**Crystals of three elements, formation energy and Debye temperature**

We calculated formation energy and Debye temperature for 17 crystals of three elements with PET-MAD-S 1.6, running UPET 0.3.1. The values follow.

| crystal | structure | formation energy (eV/atom) | elastic Debye temperature (K) |
|---|---|---|---|
| Nb3W3C5 | Cm | −0.31 | 504 |
| TaNb5Bi6 | Cm | 0.24 | 275 |
| K5Br2Cl3 | C2/m | −2.19 | 219 |
| MgZn4S5 | I-4m2 | −1.15 | 354 |
| YSc2As3 | P4/mmm | −1.65 | 404 |
| TaNbGe4 | F222 | −0.26 | 422 |
| YSc2P3 | P4/mmm | −1.73 | 519 |
| Hg5Se4S | R3m | −0.25 | 139 |
| TiMo3N4 | P2/m | −0.84 | 696 |
| AlMo6Sn | Pm-3 | −0.10 | 464 |
| CdPbTe2 | R-3m | −0.47 | 162 |
| Cu12Sn3Sb | Fmm2 | 0.05 | 277 |
| Mg3Hg2Te5 | I-4m2 | −0.74 | 150 |
| LaOs4Bi12 | Im-3 | 0.14 | 205 |
| Ta2W2Mo | I4mm | −0.10 | 283 |
| Ga2BN3 | R3 | −0.62 | 774 |
| TiSi2C3 | P3m1 | −0.26 | 857 |

The formation energy is highest for TaNb5Bi6 and lowest for K5Br2Cl3. Across these crystals, formation energy and Debye temperature appear unrelated. Averaged over the 3 crystals that contain tantalum, the formation energy is −0.04 eV/atom, against −0.72 eV/atom for the rest.